Here are the calculated basal-plane Drude plasma energy and maximum atomic spin moment of 7 crystals of three elements. Method: PBEsol, run in VASP 6.6.1.

| crystal | basal-plane Drude plasma energy (eV) | max. spin moment of an atom (μB) |
|---|---|---|
| Mn2NiPd (I4/mmm) | 5.21 | 3.67 |
| CoNiPd2 (P-6m2) | 6.08 | 1.94 |
| Fe2CoPt (I4/mmm) | 6.10 | 2.64 |
| CoNiRu (I4mm) | 6.51 | 0.86 |
| Co2RhRu (P3m1) | 6.52 | 1.64 |
| CoNi2Pd (P-6m2) | 6.56 | 1.78 |
| CoNiRu2 (R-3m) | 7.83 | 1.00 |

Across the table, the basal-plane Drude plasma energy ranges from 5.21 eV for Mn2NiPd to 7.83 eV for CoNiRu2. A higher basal-plane Drude plasma energy tends to go with a smaller maximum atomic spin moment. Not all crystals follow this. CoNi2Pd has a higher basal-plane Drude plasma energy than CoNiRu, 6.56 eV against 6.51 eV. Its maximum atomic spin moment, 1.78 μB, is still larger than the 0.86 μB of CoNiRu. The mean basal-plane Drude plasma energy is 6.95 eV for the 3 crystals that contain ruthenium and 5.99 eV for the rest.